**Calculated density and Grüneisen parameter of crystals of space group I-4**

We calculate the density and Grüneisen parameter of 10 crystals of space group I-4 with PET-OMAD-S, using UPET, and collect the results in the table below.

| crystal | density (g/cm³) | Grüneisen parameter at 300 K |
|---|---|---|
| SiGeO4 | 2.9 | 0.5 |
| GaInCu2Se4 | 5.7 | 0.8 |
| Al2CdS4 | 3.2 | 0.6 |
| LiGa2AgTe4 | 5.4 | 0.9 |
| Zr2SiGeO8 | 5.6 | 1.1 |
| In2CdSe4 | 5.5 | 0.6 |
| TiSnS4 | 3.2 | 0.6 |
| AlGaHgS4 | 4.6 | 0.7 |
| Li2AlGaTe4 | 4.4 | 0.9 |
| ZrHfGe2O8 | 7.3 | 1.1 |

The largest value of the density belongs to ZrHfGe2O8 (7.3 g/cm³) and the smallest to SiGeO4 (2.9 g/cm³). In most cases a higher density comes with a larger Grüneisen parameter. In2CdSe4 departs from this tendency. Its density is higher than that of Li2AlGaTe4 (5.5 g/cm³ against 4.4 g/cm³), but its Grüneisen parameter is smaller (0.6 against 0.9).